Below, 8 crystals of space group I-4 that contain arsenic with their minimum optical phonon frequency and Young's modulus, each value calculated at the PET-OMAD-S level in UPET.

| crystal | min. optical phonon at Γ (cm⁻¹) | Young's modulus (GPa) |
|---|---|---|
| GaIn2BAs4 | 60 | 93.3 |
| Al5AsP4 | 128 | 105.4 |
| NaLiAsPN4 | 168 | 156.9 |
| VZn2InAs4 | 56 | 44.9 |
| VInCd2As4 | 40 | 36.2 |
| BAsO4 | 205 | 103.9 |
| VInHg2As4 | 26 | 30.9 |
| BeCdSi2As4 | 71 | 100.2 |

- As a rule, Young's modulus and minimum optical phonon frequency go up together here: a higher Young's modulus mostly comes with a higher minimum optical phonon frequency.
- Al5AsP4 and BAsO4 do not fit the tendency. The Young's modulus of Al5AsP4 is higher (105.4 GPa against 103.9 GPa), while its minimum optical phonon frequency is lower (128 cm⁻¹ against 205 cm⁻¹).
- Mean minimum optical phonon frequency: 46 cm⁻¹ for the 4 crystals that contain indium, 143 cm⁻¹ for the remaining ones.